A comparison of formation energy and effective electron mass among crystals of space group I4_1/a

The following table summarises calculated formation energy and effective electron mass for 7 crystals of space group I4_1/a, obtained with r2SCAN in VASP 6.6.1.

```
crystal  formation energy (eV/atom)  electron mass (mₑ)
ScTaO4                      −3.4489                 1.7
CaSO4                       −2.3881                 1.2
MoPbO4                      −2.0187                 1.0
CaTeO4                      −1.9641                 0.5
ZnMoO4                      −1.9401                 1.1
CaSeO4                      −1.8412                 0.6
SrMoS4                      −1.1315                 0.9
```

On the whole, the formation energy runs against the effective electron mass, with crystals of larger effective electron mass mostly showing a lower formation energy. Comparing SrMoS4 with CaTeO4 shows a departure from the tendency: SrMoS4 has the larger effective electron mass (0.9 mₑ versus 0.5 mₑ) but the higher formation energy (−1.1315 eV/atom versus −1.9641 eV/atom). A steady fall of the effective electron mass is seen in CaSO4 1.2 mₑ, CaSeO4 0.6 mₑ, CaTeO4 0.5 mₑ, a series whose members differ only in one element taken from successive rows of the same group. Among all entries, the largest effective electron mass is found for ScTaO4 and the smallest effective electron mass for CaTeO4, with values of 1.7 mₑ and 0.5 mₑ respectively.